I run PBE+D3 calculations in SIESTA 5.4.2 for 8 sheets that contain bismuth, and the table shows the resulting electron affinity and minimum direct gap. The geometries are those relaxed with PBE+D3(BJ), a separate step with another method.

| crystal | form | electron affinity (eV) | minimum direct gap (eV) |
|---|---|---|---|
| BiSb3Te6 | 2 layers | 4.18 | 0.51 |
| Bi4Sb2Te9 | 2 layers | 4.31 | 0.57 |
| Bi4AsTe4Cl | single layer | 4.52 | 0.58 |
| Bi2Se3 | 2 layers | 5.07 | 0.58 |
| Bi2Te3 | 2 layers | 4.29 | 0.64 |
| BiSbTe3 | single layer | 4.09 | 1.09 |
| BiSbTe2Se | single layer | 4.21 | 1.13 |
| Bi5SbTe8Se | single layer | 4.31 | 1.18 |

Of all the crystals here, Bi5SbTe8Se comes out with the largest minimum direct gap (1.18 eV), while BiSb3Te6 has the smallest (0.51 eV). I see no clear relation between the electron affinity and the minimum direct gap in this table. The mean minimum direct gap is 0.90 eV among the crystals that contain antimony (there are 5) and 0.60 eV among the others. Compare BiSb3Te6 and BiSbTe2Se. Their electron affinity is nearly equal, 4.18 eV against 4.21 eV, yet the minimum direct gap is 0.51 eV for the one and 1.13 eV for the other.